Here we give the defect formation energy, maximum shift of a host atom and outward shift of the neighbours for 11 scandium vacancies. These are calculated values, obtained with r2SCAN in VASP.

| crystal | crystal structure | defect | defect formation energy (eV) | max. shift of a host atom (Å) | mean outward shift of neighbours (Å) |
|---|---|---|---|---|---|
| YSc4Al2N7 | Cm | Sc vacancy (site 4 of 4), cell of 41 atoms | 9.587 | 0.744 | 0.16 |
| Sc2Si2O7 | C2/m | Sc vacancy, cell of 32 atoms | 15.136 | 0.738 | 0.41 |
| Sc2BC2 | I4/mmm | Sc vacancy, cell of 24 atoms | 4.919 | 0.284 | 0.15 |
| YScInN3 | Imm2 | Sc vacancy, cell of 29 atoms | 9.334 | 0.262 | 0.23 |
| Sc2GaInO6 | R3 | Sc vacancy (site 2 of 2), cell of 39 atoms | 14.118 | 0.259 | 0.18 |
| YSc2InN4 | Pmmm | Sc vacancy, cell of 31 atoms | 9.240 | 0.202 | 0.18 |
| Sc2AlN3 | Cmcm | Sc vacancy (site 1 of 2), cell of 23 atoms | 9.925 | 0.182 | 0.09 |
| Sc2AlIn3N6 | Pm | Sc vacancy (site 1 of 2), cell of 23 atoms | 8.929 | 0.175 | 0.15 |
| ScAuGe | P6_3mc | Sc vacancy, cell of 35 atoms | 2.558 | 0.157 | -0.05 |
| Sc3AlN4 | C2/m | Sc vacancy (site 2 of 3), cell of 47 atoms | 9.745 | 0.143 | 0.11 |
| ScAl3 | Cu3Au type | Sc vacancy, cell of 31 atoms | 2.595 | 0.068 | -0.07 |

- In this set, a larger maximum shift of a host atom generally comes with a larger outward shift of the neighbours, although the relation is not strict.
- The rule does not hold for every pair. Although the Sc vacancy in YSc4Al2N7 has the larger maximum shift of a host atom (0.744 Å, compared with 0.262 Å for the Sc vacancy in YScInN3), its outward shift of the neighbours of 0.16 Å is smaller than the 0.23 Å of the Sc vacancy in YScInN3.
- Although the maximum shift of a host atom of the Sc vacancy in YSc4Al2N7 (0.744 Å) is close to that of the Sc vacancy in Sc2Si2O7 (0.738 Å), their outward shift of the neighbours differs clearly, at 0.16 Å and 0.41 Å.

The defects are neutral, and their energies are for atoms exchanged with the pure elements.